Computed work function and density of states near the Fermi level in films that contain nickel

The table below lists the work function and density of states near the Fermi level of 7 films that contain nickel, which I calculated with vdW-DF2 in SIESTA 5.4.2. For the structures I relied on a prior relaxation with PBE, a separate method from the one behind these numbers.

| crystal | crystal structure | film | work function (eV) | DOS within 0.2 eV of the Fermi level (states/eV per atom) |
|---|---|---|---|---|
| ZnNi(110) | P4/mmm | 5.8 Å | 4.402 | 0.46 |
| InNiAuSn(11-20) | P3m1 | 8.4 Å | 4.376 | 0.59 |
| TiNiSi2(100) | Pmn2_1 | 3.8 Å | 4.423 | 0.61 |
| TaAl2Ni(100) | I-4m2 | 7.6 Å | 3.923 | 0.83 |
| TiAl2CoNi2(11-20) | P3m1 | 4.1 Å | 4.378 | 0.90 |
| Ni3Sb(100) | Pmmn | 8.6 Å | 4.542 | 0.98 |
| FeNi(110) | P4/mmm | 3.6 Å | 4.374 | 1.03 |

If there is a connection between density of states near the Fermi level and work function in these crystals, the table does not show it clearly. Of the crystals in the table, Ni3Sb(100) has the largest work function (4.542 eV) and TaAl2Ni(100) the smallest (3.923 eV).